## A comparison of density and minimum optical phonon frequency for crystals of space group P4/nmm

The table below lists the density and minimum optical phonon frequency of 16 crystals of space group P4/nmm, all of which were calculated with r2SCAN in the unnamed plane-wave code.

| crystal | density (g/cm³) | min. optical phonon at Γ (cm⁻¹) |
|---|---|---|
| AgPt | 15.602 | 75 |
| HfNbN | 11.242 | 121 |
| ThAl2Au2 | 11.219 | 60 |
| ThBi2 | 11.161 | 41 |
| TiTaN | 10.675 | 106 |
| LiCdBi | 7.656 | 34 |
| ZrSnTe | 7.610 | 78 |
| LaRuC | 7.076 | 41 |
| WO3 | 6.904 | -172 |
| LaZnSbSe | 6.339 | 41 |
| BaIn2 | 5.852 | 52 |
| SrCuSeF | 5.703 | 41 |
| BaGa2 | 5.449 | 73 |
| BaAl2 | 3.592 | 79 |
| LiNiBC | 3.358 | -67 |
| NaMgAs | 2.957 | 81 |

There is no clear link between the minimum optical phonon frequency and the density in the data collected here. The negative numbers in the phonon table should be read as imaginary frequencies. Where they appear, the structure is not stable in the form we calculated.